Here are distance to the site's neighbours and change in volume per atom for 10 point defects in crystals that contain sulfur. Every value was calculated with PBE, using VASP.

```
crystal       crystal structure                      defect  mean distance to neighbours (Å)  change in volume (%)
Zn4SeS3                    Amm2   P-doped, cell of 32 atoms                           2.3192                -0.818
Cd2HgS3                    P3m1  Cu-doped, cell of 24 atoms                           2.3333                -3.447
Ga4Ag4TeSeS6                 P1                      25% Mg                           2.4811                 1.280
AlInS3                      R-3  Zn-doped, cell of 30 atoms                           2.5123                 0.668
ScAlGaInS6                   R3  Mg-doped, cell of 40 atoms                           2.5566                 0.620
ScTlS2                 P6_3/mmc                    12.5% Sn                           2.6857                 1.411
GaInS3                       Cm                      25% Cd                           2.6947                 4.363
Zn2Cd2HgS5                  R3m  Cl-doped, cell of 30 atoms                           2.8644                 3.237
ScAgS2                      R3m  Sb-doped, cell of 28 atoms                           2.8783                 2.098
Sn2SeS                     R-3m  Br-doped, cell of 28 atoms                           3.1998                 3.456
```

In general, a larger distance to the site's neighbours comes with a larger change in volume per atom in this table. Mg-doped ScAlGaInS6 goes against this: its distance to the site's neighbours is larger than that of Ga4Ag4TeSeS6 with 25% Mg (2.5566 Å against 2.4811 Å), yet its change in volume per atom is smaller, 0.620 % against 1.280 %. Another case that goes against the trend is Sb-doped ScAgS2 versus GaInS3 with 25% Cd. Sb-doped ScAgS2 has the larger distance to the site's neighbours (2.8783 Å against 2.6947 Å), yet its change in volume per atom of 2.098 % is smaller than the 4.363 % of GaInS3 with 25% Cd. For Cu-doped Cd2HgS3 the change in volume per atom is -3.447 %, the smallest in the set, whereas GaInS3 with 25% Cd reaches 4.363 %, the largest.